# Crystals that contain selenium: band gaps

For this exercise I calculated the band gaps of 13 crystals that contain selenium with HSE06, running VASP, and collected the results in the table below. I took crystal structures that had already been relaxed with r2SCAN. The mean atomic mass in the table is not a result of the calculations. It follows from the formula alone. Keep in mind that these calculations say nothing about whether each crystal can actually be made. Some are known only on paper.

| crystal | structure | mean atomic mass (u) | band gap (eV) |
|---|---|---|---|
| CaLa2Se4 | I-42d | 91 | 2.66 |
| GeSe2 | I-42d | 77 | 2.59 |
| VSe | Cmcm | 65 | 2.44 |
| Mg2GaCuSe4 | I-42m | 62 | 2.22 |
| MnCdSe2 | Cm | 81 | 2.12 |
| Zn2CdSe3 | P3m1 | 80 | 1.85 |
| MgSiSe3 | R-3 | 58 | 1.54 |
| BiSbTe2Se | Cm | 133 | 0.77 |
| NaLiSb2Se4 | Pmm2 | 74 | 0.47 |
| GeSe | rock salt | 76 | 0.16 |
| ZrSiSe | P4/nmm | 66 | 0.00 |
| Cu4TeSe5 | I4/m | 78 | 0.00 |
| Cu3AsSe4 | Pc | 73 | 0.00 |

The band gap and mean atomic mass columns show no clear relation to each other.